The table below holds the effective electron mass and Young's modulus of 9 crystals that contain tin, obtained from rVV10 calculations performed in the unnamed plane-wave code.

| crystal | electron mass (mₑ) | Young's modulus (GPa) |
|---|---|---|
| SnH22C16Br6N2F2 (P-1) | 2.242 | 9.6 |
| TiSnPb2O6 (P4mm) | 0.465 | 93.0 |
| MgSn3O4 (Amm2) | 0.342 | 51.0 |
| GeSnSeS (Pm) | 0.310 | 41.5 |
| SnPb2I6 (P-3m1) | 0.309 | 20.9 |
| GeSnO2 (P4mm) | 0.308 | 52.2 |
| GeSn3I8 (R-3m) | 0.304 | 18.4 |
| GeSnBi4S8 (C2/m) | 0.218 | 60.7 |
| GeSnTeSe (Pm) | 0.208 | 32.6 |

The effective electron mass spans from 0.208 mₑ for GeSnTeSe to 2.242 mₑ for SnH22C16Br6N2F2. The data give no clear link between the Young's modulus and the effective electron mass. Crystals that contain germanium, 5 in number, average 0.270 mₑ in effective electron mass, while the rest average 0.840 mₑ.